### Calculated volume per atom and density for crystals of space group P4/mmm

This page collects the volume per atom and density of 20 crystals of space group P4/mmm, as calculated with PBE in the unnamed code. Unlike the other columns, the mean atomic mass comes straight from the formula rather than from the calculations.

| crystal | volume per atom (Å³) | mean atomic mass (u) | density (g/cm³) |
|---|---|---|---|
| CsRe3 | 17.82 | 172.88 | 16.1 |
| AlGa3N2 | 18.75 | 44.03 | 3.9 |
| Na3Rh | 22.42 | 42.97 | 3.2 |
| TiH5 | 7.35 | 8.82 | 2.0 |
| Sc5Mo | 36.66 | 53.46 | 2.4 |
| PdGe4 | 19.65 | 79.39 | 6.7 |
| GeSn6 | 28.20 | 112.13 | 6.6 |
| PtGe3 | 17.82 | 103.24 | 9.6 |
| MgZr2N2 | 16.08 | 46.95 | 4.8 |
| ZrAgO4 | 11.64 | 43.85 | 6.3 |
| InBiO | 21.37 | 113.27 | 8.8 |
| Mg3IrSn2 | 21.05 | 83.76 | 6.6 |
| BP2 | 13.07 | 24.25 | 3.1 |
| Si | 16.17 | 28.09 | 2.9 |
| BiS4 | 32.95 | 67.44 | 3.4 |
| CoPdGe3 | 21.34 | 76.65 | 6.0 |
| CrAl3N4 | 8.63 | 23.62 | 4.5 |
| AlB2As3 | 19.26 | 45.56 | 3.9 |
| CsBe | 42.45 | 70.96 | 2.8 |
| CaTi | 25.47 | 43.97 | 2.9 |

Of all the entries, CsRe3 comes out with the highest density (16.1 g/cm³) and TiH5 with the lowest density (2.0 g/cm³). On the whole, crystals with a higher density also have a higher mean atomic mass, though the trend is not strict. Comparing CrAl3N4 and Sc5Mo shows an exception. The density is higher for CrAl3N4 (4.5 g/cm³) than for Sc5Mo (2.4 g/cm³). The mean atomic mass, however, is lower for CrAl3N4 (23.62 u) than for Sc5Mo (53.46 u). Sc5Mo has heavier atoms than CrAl3N4 but is less dense. The reason is the volume per atom, which is 36.66 Å³ for Sc5Mo and 8.63 Å³ for CrAl3N4. Likewise, ZrAgO4 and CsBe do not follow the trend. The density of ZrAgO4 is higher, at 6.3 g/cm³ against 2.8 g/cm³ for CsBe, yet the mean atomic mass of ZrAgO4, 43.85 u, is lower than that of CsBe, 70.96 u. Why is CsBe less dense than ZrAgO4 when its atoms are heavier? Its volume per atom is 42.45 Å³, against 11.64 Å³ for ZrAgO4, and that is what decides it.